For each of 8 crystals that contain oxygen, the table gives the mean nearest-neighbour distance, density and band gap as calculated with optB88-vdW in CP2K.

| crystal | mean nearest-neighbour distance (Å) | density (g/cm³) | band gap (eV) |
|---|---|---|---|
| ZnCd5O6 (P-6m2) | 2.218 | 6.50 | 0.0 |
| SnO (zinc blende) | 2.403 | 5.23 | 0.0 |
| TiTaSn2O6 (Pmm2) | 2.044 | 7.12 | 0.0 |
| NaIO4 (I4_1/a) | 1.969 | 4.09 | 1.4 |
| SrSnO3 (I4/mcm) | 2.188 | 6.15 | 1.6 |
| ZnWO4 (P2/c) | 1.878 | 7.72 | 3.0 |
| Si2GeO6 (C222) | 1.634 | 2.83 | 4.5 |
| SiO2 (C2) | 1.625 | 1.95 | 6.3 |

Averaged over the 3 crystals that contain tin, the band gap is 0.5 eV. The average over the others is 3.0 eV. Crystals with a larger mean nearest-neighbour distance tend to have a smaller band gap. The trend does not hold for SrSnO3 relative to TiTaSn2O6: mean nearest-neighbour distance 2.188 Å against 2.044 Å, band gap 1.6 eV against 0.0 eV. The crystal with the larger mean nearest-neighbour distance thus has the larger band gap.